The rows hold 20 crystals of space group P6/mmm. Their density and volume per atom are calculated values, obtained with LDA in VASP 6.6.1. The mean atomic mass was not computed. It is read off the chemical formula.

```
crystal  density (g/cm³)  mean atomic mass (u)  volume per atom (Å³)
Bi                  11.7                   209                 29.74
Pt                  21.4                   195                 15.15
Ir                  22.2                   192                 14.36
Re                  21.2                   186                 14.60
W                   19.2                   184                 15.86
Hf                  14.4                   178                 20.63
Te                   7.8                   128                 27.07
BaSn5                7.1                   122                 28.30
Sb                   7.8                   122                 25.88
Pd                  12.2                   106                 14.48
LaGa2                6.9                    93                 22.45
Y                    5.0                    89                 29.52
Se                   6.7                    79                 19.46
LuSi2                7.5                    77                 17.09
YbSi2                7.2                    76                 17.55
Li2Pt                9.1                    70                 12.77
CaGa2                4.6                    60                 21.55
ZrH2                 6.2                    31                  8.27
Na                   1.1                    23                 33.53
Be                   1.9                     9                  7.70
```

The density of Ir is the highest here, at 22.2 g/cm³. That of Na is the lowest, at 1.1 g/cm³. Crystals with a higher density tend to have a higher mean atomic mass.

Compare Li2Pt with BaSn5. The density is 9.1 g/cm³ for Li2Pt and 7.1 g/cm³ for BaSn5. The mean atomic mass is 70 u and 122 u. So Li2Pt has the higher density and yet the lower mean atomic mass. Why is BaSn5 the less dense one? Its atoms occupy more volume, 28.30 Å³ against 12.77 Å³ for Li2Pt. That outweighs their greater mass, since density is mass over volume.